# Maximum atomic spin moment and change in volume per atom across point defects in crystals that contain rhodium

The following table collects calculated values of the maximum atomic spin moment and change in volume per atom for 9 point defects in crystals that contain rhodium. Each value was obtained with r2SCAN, as implemented in the unnamed code.

| crystal | crystal structure | defect | max. spin moment of an atom (μB) | change in volume (%) |
|---|---|---|---|---|
| Rh | fcc | Gd-doped, cell of 27 atoms | 7.00 | 2.728 |
| MnAl2FeRh4 | P4/mmm | Zn-doped, cell of 32 atoms | 3.94 | 0.189 |
| CuRh2Si | Heusler | Mn-doped, cell of 32 atoms | 3.93 | 0.664 |
| CrRh3 | Cu3Au type | 8.33% Pt | 2.84 | 0.567 |
| CoRh | WC type | 12.5% Ni, +2% biaxial strain in the (0001) plane | 2.20 | -0.188 |
| Co3Rh | Cu3Au type | Cu-doped, cell of 32 atoms | 2.09 | -0.742 |
| PtRh | R-3m | 25% Ni | 1.14 | -3.360 |
| Rh3Se8 | R-3 | Ni-doped, cell of 33 atoms | 1.12 | -0.234 |
| MgRh2O4 | spinel | Cu-doped, cell of 56 atoms | 0.29 | -0.120 |

Crystals with a larger maximum atomic spin moment tend to have a larger change in volume per atom as well. The tendency does not hold for Cu-doped Co3Rh and Cu-doped MgRh2O4: Cu-doped Co3Rh has the larger maximum atomic spin moment, 2.09 μB against 0.29 μB, but a smaller change in volume per atom, -0.742 % against -0.120 %. The change in volume per atom ranges from -3.360 % for PtRh with 25% Ni to 2.728 % for Gd-doped Rh.